Here we report calculated mean nearest-neighbour distance and surface energy for 6 films with (010) faces that contain oxygen. All values come from SevenNet-0 calculations run in SevenNet.

```
crystal      crystal structure    film  mean nearest-neighbour distance (Å)  surface energy (J/m²)
HfO2(010)               P2_1/c  10.4 Å                               2.0339                   2.30
SiGeO4(010)                 Pc  21.4 Å                               1.6588                   1.41
Ge2N2O(010)                 Cc  10.8 Å                               1.8082                   1.34
TaAlO4(010)               Pbcn  16.9 Å                               1.8682                   1.13
TiTaO4(010)               Cmmm  13.6 Å                               1.9771                   0.56
ZrTiO4(010)               P2/c  15.4 Å                               1.9278                   0.54
```

Of all the entries, HfO2(010) reaches the largest mean nearest-neighbour distance (2.0339 Å), while SiGeO4(010) has the smallest mean nearest-neighbour distance (1.6588 Å). We find no clear relation between the surface energy and the mean nearest-neighbour distance in this table.